### Table of band gaps for crystals that contain cadmium

Band gaps, calculated with mBJ in VASP 6.6.1, for 10 crystals that contain cadmium. Values are below. Structures were relaxed beforehand with a different method, PBEsol. The mean atomic mass column comes from the formula, not from the calculations.

| crystal | structure | mean atomic mass (u) | band gap (eV) |
|---|---|---|---|
| CdPb3Te2Se2 | R3m | 143.4 | 0.956 |
| Mg2Zn3CdO6 | Pmmm | 37.8 | 2.778 |
| ZnGa4CdO8 | F-43m | 41.8 | 4.059 |
| Mg2ZnCdTe4 | P-4m2 | 92.1 | 2.567 |
| AlCdSbS4 | I-4 | 55.6 | 1.397 |
| Cd2SeS | Cm | 84.0 | 2.226 |
| Zn3CdO4 | Cm | 46.6 | 2.110 |
| Mg2Zn3CdO6 | P3m1 | 37.8 | 1.637 |
| Cd3Hg2Se5 | I-4m2 | 113.3 | 1.102 |
| CdHgS2 | P-4m2 | 94.3 | 1.558 |

Most crystals here follow one pattern. The higher the mean atomic mass, the smaller the band gap. A few break it. One case that does not fit: Mg2ZnCdTe4 against Mg2Zn3CdO6 (P3m1). The mean atomic mass of Mg2ZnCdTe4 is higher (92.1 u against 37.8 u). Its band gap is larger (2.567 eV against 1.637 eV). Largest value of band gap is for ZnGa4CdO8 (4.059 eV). Smallest is for CdPb3Te2Se2 (0.956 eV). The 5 crystals that contain zinc average 2.630 eV in band gap. The others average 1.448 eV. Some of these crystals exist only on paper. Whether all of them can be made is not shown by these calculations.